# Table of maximum shift of a host atom, outward shift of the neighbours and defect formation energy for point defects in crystals that contain titanium

The table below lists maximum shift of a host atom, outward shift of the neighbours and defect formation energy for 7 point defects in crystals that contain titanium. These are calculated values, obtained with MACE-MPA-0 using MACE 0.3.16.

| crystal | crystal structure | defect | max. shift of a host atom (Å) | mean outward shift of neighbours (Å) | defect formation energy (eV) |
|---|---|---|---|---|---|
| TiO2 | I4_1/amd | Ti vacancy, +2.4% biaxial strain in the (001) plane, cell of 23 atoms | 1.4 | −0.008 | 13.5 |
| BaTi2PbO6 | Imm2 | Ti vacancy, cell of 29 atoms | 1.1 | 0.277 | 12.2 |
| BaSrTiO4 | I4mm | Ba vacancy, cell of 34 atoms | 0.1 | 0.095 | 6.6 |
| ZrTiSi4 | F222 | Si vacancy (next to 9 Si, 2 Ti and 3 Zr), cell of 35 atoms | 0.1 | −0.013 | 1.8 |
| TiAl2CoNi2 | Amm2 | Ni vacancy (next to 6 Al, 2 Co, 4 Ni and 2 Ti), cell of 23 atoms | 0.1 | −0.008 | 1.3 |
| TiSi2 | Cmcm | Si vacancy (8-fold site), cell of 29 atoms | 0.1 | −0.012 | 1.0 |
| LuTiSi | P4/nmm | Si-on-Ti antisite, cell of 24 atoms | 0.2 | −0.025 | 0.1 |

The defect formation energy is highest for the Ti vacancy in TiO2, with 13.5 eV, and lowest for the Si-on-Ti antisite in LuTiSi, with 0.1 eV. The outward shift of the neighbours and the defect formation energy broadly move together here. A larger outward shift of the neighbours usually means a higher defect formation energy, though not in every case.

The trend does not hold everywhere. The Ba vacancy in BaSrTiO4 has a larger outward shift of the neighbours than the Ti vacancy in TiO2 (0.095 Å vs. −0.008 Å), and still its defect formation energy (6.6 eV) is lower than that of the Ti vacancy in TiO2 (13.5 eV). Splitting the table helps here: the 3 crystals that contain oxygen average 10.8 eV in defect formation energy, the others 1.1 eV.